## Volume per atom and density computed for a set of crystals of space group P6_3/mmc

We ran revPBE calculations in VASP 6.6.1 on 8 crystals of space group P6_3/mmc and collected their volume per atom and density in the table below. The mean atomic mass is not a calculated result. It follows directly from the formula.

```
crystal,volume per atom (Å³),mean atomic mass (u),density (g/cm³)
W,16.7,183.8,18.30
Ni,11.2,58.7,8.74
Te,33.1,127.6,6.40
Se,23.3,79.0,5.63
Ti,17.8,47.9,4.46
Na3Bi,33.1,69.5,3.48
Sc,25.5,45.0,2.93
Sr,57.9,87.6,2.51
```

There is a rough trend in the table: a larger volume per atom mostly comes with a lower density. An exception to watch for is Te. Its volume per atom of 33.1 Å³ is above the 17.8 Å³ of Ti, and still its density (6.40 g/cm³) is higher than that of Ti (4.46 g/cm³). The mean atomic mass of Te is 127.6 u, against 47.9 u for Ti. That is why Te is the denser of the two even though its volume per atom is larger, as density is mean atomic mass divided by volume per atom.